Listed below are 10 films that contain gallium together with their surface energy and mean nearest-neighbour distance. These values were obtained from PBEsol calculations in GPAW 26.7.0.

```
crystal,crystal structure,film,surface energy (J/m²),mean nearest-neighbour distance (Å)
Li2GaPt(110),F-43m,8.5 Å,1.068,2.546
Ti2AlGa(110),Pmmm,9.2 Å,1.827,2.748
Ga3SbAs2(11-20),P3m1,6.2 Å,0.628,2.490
GaBSb2(11-20),P3m1,4.0 Å,0.453,2.287
AlGaInAs3(11-20),P3m1,4.1 Å,0.538,2.444
Ga2InSb3(11-20),P3m1,6.6 Å,0.509,2.674
GaInS3(11-20),R3c,6.4 Å,0.430,2.351
GaAlAs2(11-20),P3m1,8.0 Å,0.667,2.434
Al2Ga(001),C2/c,6.9 Å,0.757,2.847
Ta2AlGa(110),Pmmm,4.6 Å,1.857,2.795
```

The highest surface energy in the table belongs to Ta2AlGa(110) (1.857 J/m²). The lowest belongs to GaInS3(11-20) (0.430 J/m²). A tendency is apparent: where the mean nearest-neighbour distance is larger, the surface energy is usually higher as well. One exception is Ga2InSb3(11-20), compared with GaAlAs2(11-20). Although the mean nearest-neighbour distance of Ga2InSb3(11-20) is larger (2.674 Å against 2.434 Å), its surface energy (0.509 J/m²) is lower than that of GaAlAs2(11-20) (0.667 J/m²).